For this part of the report, 7 crystals that contain carbon were calculated with HSE03 in the unnamed code, and their net spin moment per atom and band gap are given in the table. Before these calculations, all structures had been relaxed with PBEsol. No calculation was needed for the mean atomic mass, as it was obtained from the formula of each crystal.

| crystal | structure | net moment per atom (μB) | band gap (eV) | mean atomic mass (u) |
|---|---|---|---|---|
| MgMnC2O6 | R-3 | 0.500 | 5.08 | 20 |
| MnNiC2O6 | R-3 | 0.300 | 4.07 | 23 |
| MnCdC2O6 | R-3 | 0.500 | 3.97 | 29 |
| TiVCN | P3m1 | 0.400 | 0.00 | 31 |
| HfCrCN | P3m1 | 0.685 | 0.00 | 64 |
| ZrCrCN | P3m1 | 0.659 | 0.00 | 42 |
| ZrHfCr2C2N2 | P3m1 | 0.676 | 0.00 | 53 |

Crystals with a higher mean atomic mass tended to have a larger net spin moment per atom as well. TiVCN and MgMnC2O6 went against this. With 31 u, TiVCN had a higher mean atomic mass than MgMnC2O6, which had 20 u. Even so, the net spin moment per atom of TiVCN, 0.400 μB, was smaller than that of MgMnC2O6, 0.500 μB. Splitting the table into the 3 crystals that contain chromium and the rest gave a mean net spin moment per atom of 0.673 μB for the first group and 0.425 μB for the second.